The following table gives density, band gap and volume per atom for 10 crystals that contain selenium, as calculated by SIESTA 5.4.2 at the PBE+D3 level. Mean atomic masses are obtained from the formulas and are independent of the calculations.

| crystal | structure | mean atomic mass (u) | density (g/cm³) | band gap (eV) | volume per atom (Å³) |
|---|---|---|---|---|---|
| Hg5Te4Se | R3m | 159 | 7.75 | 0.00 | 34.107 |
| Hg2TeSe | R3m | 152 | 7.77 | 0.00 | 32.465 |
| BiSbTe2Se | C2/m | 133 | 6.83 | 0.00 | 32.351 |
| BiSb3Te3Se3 | R3m | 119 | 6.45 | 0.20 | 30.720 |
| BiSb3Te3Se3 | Cm | 119 | 6.37 | 0.17 | 31.135 |
| Ba3In2Se3O3 | Imm2 | 84 | 5.44 | 0.36 | 25.704 |
| ZnSe | P6_222 | 72 | 5.69 | 0.78 | 21.059 |
| Mg5Te4Se | R3m | 71 | 3.66 | 2.12 | 32.244 |
| MgZn4Se5 | R3m | 68 | 4.73 | 1.54 | 23.896 |
| NaPTeSe | P3m1 | 65 | 3.41 | 0.19 | 31.716 |

- Of all entries, Hg2TeSe has the highest density, at 7.77 g/cm³, and NaPTeSe the lowest, at 3.41 g/cm³.
- Density and mean atomic mass tend to rise together across the table.
- Hg2TeSe and Hg5Te4Se do not follow this tendency. The density of Hg2TeSe is higher (7.77 g/cm³ vs. 7.75 g/cm³), yet its mean atomic mass is lower than that of Hg5Te4Se (152 u vs. 159 u).